This table contains 7 crystals that contain selenium. For each, the shear modulus, formation energy and elastic constant C11 were calculated with MACE-MPA-0 in MACE 0.3.16.

| crystal | structure | shear modulus (GPa) | formation energy (eV/atom) | C11 (GPa) |
|---|---|---|---|---|
| Y4P2Se3 | P-6m2 | 16 | −1.33 | 85 |
| Mg2HgTe2Se | I-4m2 | 14 | −0.74 | 60 |
| MgCr2Se4 | spinel | 19 | −0.73 | 80 |
| Ba3GeSe4 | Pm-3m | 22 | −1.46 | 96 |
| ZnAlPSe | R3m | 33 | −0.65 | 125 |
| ScAl2GaSe6 | R3 | 25 | −0.87 | 103 |
| Mg3Zn2CdSe6 | P31m | 19 | −0.97 | 75 |

No consistent trend connects the formation energy with the shear modulus here. ZnAlPSe shows the highest formation energy in the table, −0.65 eV/atom. The lowest formation energy, −1.46 eV/atom, belongs to Ba3GeSe4.